Computed ionisation energy, electron affinity and minimum direct gap for films that contain silicon

Calculated values of ionisation energy, electron affinity and minimum direct gap for 9 films that contain silicon are given below. All runs used r2SCAN+rVV10 in VASP. The calculations started from structures already relaxed with PBEsol.

```
crystal	crystal structure	film	ionisation energy (eV)	electron affinity (eV)	minimum direct gap (eV)
Sr2Ca2SiGe(100)	Pmn2_1	9.8 Å	3.0	2.6	0.4
Si6SnC(11-20)	R3m	3.7 Å	4.8	4.6	0.6
SiSn(100)	Ama2	6.3 Å, H-capped	4.9	3.4	1.5
MoSi3C4(11-20)	P3m1	6.2 Å	5.1	4.9	0.2
SiGe(110)	zinc blende	3.9 Å, H-capped	5.1	2.7	2.4
Si7Se2O12(0001)	–	13 Å, Se at the surface	6.8	3.9	2.9
SiGeO4(010)	Cmmm	9.2 Å	7.9	5.3	2.6
SnSiO4(100)	P-42_1m	6.7 Å	8.1	5.7	2.4
SiO2(100)	rutile	8.4 Å	9.2	3.7	5.5
```

The table showed a tendency for the ionisation energy to be higher in crystals whose minimum direct gap was larger. Against this tendency, the ionisation energy of Si6SnC(11-20) (4.8 eV) was lower than that of MoSi3C4(11-20) (5.1 eV), even though Si6SnC(11-20) had the larger minimum direct gap (0.6 eV against 0.2 eV). Averaged over the 4 crystals that contain oxygen, the minimum direct gap was 3.4 eV, against 1.0 eV for the rest.